## Density, formation energy, net spin moment per atom and mean nearest-neighbour distance of crystals of space group Cmcm

Below are 7 crystals of space group Cmcm. For each, the density, formation energy, net spin moment per atom and mean nearest-neighbour distance are given. The values come from PBEsol calculations in VASP.

```
crystal  density (g/cm³)  formation energy (eV/atom)  net moment per atom (μB)  mean nearest-neighbour distance (Å)
CrNO4              2.493                       -0.96                       0.2                                 1.53
TaCoCu            13.201                       -0.03                       0.2                                 2.49
CePt              12.400                       -0.96                       0.2                                 2.92
HfMnSi             9.919                       -0.73                       0.4                                 2.47
VHO2               4.143                       -1.85                       0.5                                 1.60
MnAgO2             6.627                       -1.13                       1.0                                 1.97
AlFeCo2            7.478                       -0.33                       1.2                                 2.42
```

There is a positive tendency. Where the mean nearest-neighbour distance is larger, the density is mostly higher too. Not every pair fits. For CePt the mean nearest-neighbour distance is 2.92 Å and the density is 12.400 g/cm³. For TaCoCu they are 2.49 Å and 13.201 g/cm³. The density of CePt is lower, although its mean nearest-neighbour distance is larger.